A look at crystals that contain silver through their band gaps

None of the numbers in this table were measured. They are the band gaps of 11 crystals that contain silver, computed with HSE06 in VASP. The atomic positions and cell shapes come from an earlier relaxation with PBEsol, a different method from the one used for the values themselves. The mean atomic mass was not computed in the calculations but derived from the formula.

| crystal | structure | mean atomic mass (u) | band gap (eV) |
|---|---|---|---|
| CuAgI2 | P-4m2 | 106.30 | 2.5 |
| CsAgO | Cmcm | 85.59 | 2.5 |
| CsAgP2S6 | Imm2 | 49.51 | 2.0 |
| GaAg2BTeSe3 | P1 | 82.60 | 1.8 |
| Ag2O | Pn-3m | 77.25 | 1.2 |
| GaAgSe2 | P-4m2 | 83.88 | 0.9 |
| AgBiPCl | Pmn2_1 | 95.82 | 0.9 |
| CdCuAgGeSe4 | I-4 | 84.04 | 0.8 |
| Ba2Ag2TeC | P-6m2 | 105.00 | 0.4 |
| Cs2TlAgCl6 | P4/mmm | 79.08 | 0.0 |
| Ag3BiSe4 | C2/m | 106.06 | 0.0 |

There is no evident pattern connecting the band gap with the mean atomic mass among these crystals.